### Calculated maximum shift of a host atom and outward shift of the neighbours across sodium vacancies

Below are 6 sodium vacancies. For each one the table gives the maximum shift of a host atom and outward shift of the neighbours, as calculated with PET-OMat-S in UPET.

| crystal | crystal structure | defect | max. shift of a host atom (Å) | mean outward shift of neighbours (Å) |
|---|---|---|---|---|
| Na4Mg4Sb3P | Cm | Na vacancy (site 4 of 4), cell of 47 atoms | 0.27 | -0.1 |
| Na2MgZnAs2 | P-4m2 | Na vacancy, −2% biaxial strain in the (001) plane, cell of 23 atoms | 0.11 | 0.0 |
| Na2MnZnSb2 | P-4m2 | Na vacancy, cell of 23 atoms | 0.10 | 0.0 |
| NaCrN2 | I-42d | Na vacancy, cell of 31 atoms | 0.30 | 0.1 |
| Na2CrO4 | Cmcm | Na vacancy (4-fold site), cell of 27 atoms | 0.16 | 0.1 |
| NaNO3 | R-3c | Na vacancy, cell of 39 atoms | 0.18 | 0.1 |

Knowing the outward shift of the neighbours of a crystal in this set tells you little about its maximum shift of a host atom. For maximum shift of a host atom, the extremes are the Na vacancy in NaCrN2 (0.30 Å), with the largest value, and the Na vacancy in Na2MnZnSb2 (0.10 Å), with the smallest value.